# Calculated mean nearest-neighbour distance and density of states near the Fermi level of crystals of space group P4/mmm

We calculated the mean nearest-neighbour distance and density of states near the Fermi level of 7 crystals of space group P4/mmm with vdW-DF-C09, using SIESTA, and collect the results in the table below. The mean atomic mass is determined by the composition and is therefore not an outcome of the calculations.

```json
[
  {"crystal": "Al3RhIr2", "mean nearest-neighbour distance (Å)": 2.5927, "DOS within 0.2 eV of the Fermi level (states/eV per atom)": 0.2, "mean atomic mass (u)": 94.72},
  {"crystal": "SrNb2SnO6", "mean nearest-neighbour distance (Å)": 2.1774, "DOS within 0.2 eV of the Fermi level (states/eV per atom)": 0.3, "mean atomic mass (u)": 48.81},
  {"crystal": "Al3RhRu2", "mean nearest-neighbour distance (Å)": 2.5808, "DOS within 0.2 eV of the Fermi level (states/eV per atom)": 0.6, "mean atomic mass (u)": 64.33},
  {"crystal": "Ti5Ir3", "mean nearest-neighbour distance (Å)": 2.6731, "DOS within 0.2 eV of the Fermi level (states/eV per atom)": 0.7, "mean atomic mass (u)": 102.00},
  {"crystal": "Ti5Ru3", "mean nearest-neighbour distance (Å)": 2.6327, "DOS within 0.2 eV of the Fermi level (states/eV per atom)": 0.7, "mean atomic mass (u)": 67.82},
  {"crystal": "ZrAl", "mean nearest-neighbour distance (Å)": 2.9826, "DOS within 0.2 eV of the Fermi level (states/eV per atom)": 0.7, "mean atomic mass (u)": 59.10},
  {"crystal": "RhRe", "mean nearest-neighbour distance (Å)": 2.6723, "DOS within 0.2 eV of the Fermi level (states/eV per atom)": 0.9, "mean atomic mass (u)": 144.56}
]
```

The highest density of states near the Fermi level in the table belongs to RhRe (0.9 states/eV per atom) and the lowest density of states near the Fermi level to Al3RhIr2 (0.2 states/eV per atom). For the majority of entries, a crystal whose density of states near the Fermi level is higher than that of another also has a larger mean nearest-neighbour distance. Comparing RhRe and ZrAl shows a deviation from this behaviour, since RhRe combines a higher density of states near the Fermi level (0.9 states/eV per atom against 0.7 states/eV per atom) with a mean nearest-neighbour distance that is smaller (2.6723 Å against 2.9826 Å).